### A table of crystals of the CsCl type and their mean nearest-neighbour distance, density and elastic constant C11

For a first look at crystals of the CsCl type, the table shows the mean nearest-neighbour distance, density and elastic constant C11 of 17 of them, as calculated with SevenNet-0 in SevenNet.

```
crystal  mean nearest-neighbour distance (Å)  density (g/cm³)  C11 (GPa)
NiB                                    2.174              7.3      296.9
AlCo                                   2.473              6.1      251.2
ZnCu                                   2.564              8.2      118.4
AlRh                                   2.602              8.0      257.3
AlRu                                   2.604              7.8      241.2
AlIr                                   2.614             13.2      258.1
FePd                                   2.645              9.5      126.6
TiRu                                   2.672              8.4      290.3
TiMo                                   2.739              7.5      250.1
ScPt                                   2.865             11.0      132.8
InPd                                   2.865             10.1      120.8
ScAl                                   2.930              3.1       89.5
CdAg                                   2.945              9.3       59.0
YIr                                    2.977             11.5      154.8
GdCu                                   3.039              8.5       94.3
LaZn                                   3.256              6.4       64.8
BaZn                                   3.567              4.8       26.9
```

The highest elastic constant C11 belongs to NiB (296.9 GPa), and the lowest to BaZn (26.9 GPa). As a general tendency, the mean nearest-neighbour distance is smaller where the elastic constant C11 is higher. Here is one case that does not fit: the elastic constant C11 is 250.1 GPa for TiMo and 118.4 GPa for ZnCu, while the mean nearest-neighbour distance is 2.739 Å for TiMo and 2.564 Å for ZnCu, so TiMo has the larger mean nearest-neighbour distance of the two. In the series AlCo 251.2 GPa, AlRh 257.3 GPa, AlIr 258.1 GPa, one element moves down its group step by step, and the elastic constant C11 increases with each step. The crystals that contain zinc, 3 in all, have a mean elastic constant C11 of 70.0 GPa, while the other crystals have a mean of 187.3 GPa.